**Table of effective electron mass, band gap and volume per atom for crystals of three elements**

Listed below are the calculated effective electron mass, band gap and volume per atom of 10 crystals of three elements. All values come from revPBE+D3(BJ) calculations carried out in GPAW.

| crystal | electron mass (mₑ) | band gap (eV) | volume per atom (Å³) |
|---|---|---|---|
| Al4SeS3 (P3m1) | 0.491 | 1.17 | 21.54 |
| MgHgS2 (P-4m2) | 0.178 | 1.36 | 23.71 |
| CsLuS2 (R-3m) | 0.444 | 2.10 | 27.16 |
| Ga4P3N (P-4m2) | 0.103 | 0.62 | 17.95 |
| Al2GaSb3 (P3m1) | 0.069 | 0.74 | 28.48 |
| In2SeS (P-6m2) | 0.103 | 0.52 | 26.95 |
| KLuS2 (R-3m) | 0.513 | 2.31 | 23.96 |
| Al3InN4 (P3m1) | 0.268 | 1.39 | 11.61 |
| GaInSe2 (R3m) | 0.081 | 0.42 | 26.01 |
| Cd4SeS3 (P-43m) | 0.120 | 1.10 | 25.49 |

The effective electron mass is largest for KLuS2, at 0.513 mₑ, and smallest for Al2GaSb3, at 0.069 mₑ. Crystals with a larger effective electron mass tend to have a larger band gap as well. The tendency does not hold for every pair. For Al4SeS3, the effective electron mass is larger than for Al3InN4 (0.491 mₑ and 0.268 mₑ), but the band gap is smaller (1.17 eV and 1.39 eV). The 3 crystals that contain gallium have a mean effective electron mass of 0.084 mₑ, while the others have a mean of 0.302 mₑ.